# Results for single layers: in-plane Young's modulus and mean nearest-neighbour distance

The following table holds the in-plane Young's modulus and mean nearest-neighbour distance of 9 single layers. All values come from calculations with SevenNet-l3i5 in SevenNet.

```json
[
  {"crystal": "BaIBr", "in-plane Young's modulus (N/m)": 7.57, "mean nearest-neighbour distance (Å)": 3.347},
  {"crystal": "MgI2", "in-plane Young's modulus (N/m)": 23.29, "mean nearest-neighbour distance (Å)": 2.951},
  {"crystal": "PbSe", "in-plane Young's modulus (N/m)": 38.93, "mean nearest-neighbour distance (Å)": 2.833},
  {"crystal": "SnSe", "in-plane Young's modulus (N/m)": 22.16, "mean nearest-neighbour distance (Å)": 2.722},
  {"crystal": "InSe", "in-plane Young's modulus (N/m)": 39.49, "mean nearest-neighbour distance (Å)": 2.689},
  {"crystal": "GeSe", "in-plane Young's modulus (N/m)": 20.75, "mean nearest-neighbour distance (Å)": 2.512},
  {"crystal": "TaNbS4", "in-plane Young's modulus (N/m)": 73.32, "mean nearest-neighbour distance (Å)": 2.479},
  {"crystal": "MoS2", "in-plane Young's modulus (N/m)": 91.47, "mean nearest-neighbour distance (Å)": 2.417},
  {"crystal": "VSbC2", "in-plane Young's modulus (N/m)": 86.01, "mean nearest-neighbour distance (Å)": 2.020}
]
```

The in-plane Young's modulus is highest for MoS2, at 91.47 N/m, and lowest for BaIBr, at 7.57 N/m. Sorting by mean nearest-neighbour distance, we find that the in-plane Young's modulus mostly falls as the mean nearest-neighbour distance rises.

PbSe departs from this tendency. Its mean nearest-neighbour distance is larger than that of GeSe (2.833 Å against 2.512 Å), but its in-plane Young's modulus is higher (38.93 N/m against 20.75 N/m). Close values of the mean nearest-neighbour distance (2.512 Å for GeSe, 2.479 Å for TaNbS4) do not bring close values of the in-plane Young's modulus, which are 20.75 N/m and 73.32 N/m.